**Calculated density and effective electron mass of crystals that contain arsenic**

This entry collects density and effective electron mass for 14 crystals that contain arsenic. The values come from PBE calculations carried out in VASP.

| crystal | structure | density (g/cm³) | electron mass (mₑ) |
|---|---|---|---|
| Zr2As3S12N | Pm | 2.80 | 0.630 |
| Al7GaAs4P4 | Pmm2 | 3.19 | 0.307 |
| KAs2HO6 | P2_1/c | 3.33 | 0.556 |
| Al6Sb3As2P | Cm | 3.73 | 0.104 |
| Al2SbAs | Pmc2_1 | 3.89 | 0.129 |
| CaAs2O6 | P-31m | 4.39 | 0.455 |
| AlIn5AsP5 | P1 | 4.45 | 0.060 |
| Y3ZnTlAs3P | R3m | 4.55 | 0.720 |
| Tl3As5O9 | P31m | 4.96 | 1.167 |
| Ga2B3As2N3 | Cm | 5.36 | 0.387 |
| CdAs2O6 | P-31m | 5.67 | 0.243 |
| Cd2As3I | C2/c | 5.68 | 0.261 |
| Tl9SbAs2S9 | P3m1 | 6.39 | 0.522 |
| TlAg2AsO4 | I-42m | 6.98 | 0.577 |

In this table there is no clear relation between the effective electron mass and the density. The highest density here belongs to TlAg2AsO4 (6.98 g/cm³), and the lowest to Zr2As3S12N (2.80 g/cm³).